# Band gap and mean nearest-neighbour distance of crystals of space group P-42_1m that contain oxygen

For 8 crystals of space group P-42_1m that contain oxygen, band gap and mean nearest-neighbour distance were calculated with rev-vdW-DF2, using VASP. The table gives the results.

| crystal | band gap (eV) | mean nearest-neighbour distance (Å) |
|---|---|---|
| HgWSeO6 | 2.17 | 1.841 |
| CdMoSO6 | 2.56 | 1.753 |
| HgWTeO6 | 2.36 | 1.903 |
| HgWSO6 | 1.68 | 1.771 |
| NbCl3O | 2.72 | 2.148 |
| CdMoTeO6 | 2.99 | 1.880 |
| CdMoSeO6 | 2.92 | 1.819 |
| CdWMoO6 | 0.00 | 1.952 |

CdMoTeO6 has the largest band gap in the table, 2.99 eV. CdWMoO6 has the smallest, 0.00 eV. Across these crystals, band gap does not follow mean nearest-neighbour distance in any clear way. Only one element changes in the series HgWSO6 1.68 eV, HgWSeO6 2.17 eV, HgWTeO6 2.36 eV. The band gap rises at every step down the group. Averaged over the 4 crystals that contain tungsten, the band gap comes to 1.55 eV. Over the others it comes to 2.80 eV.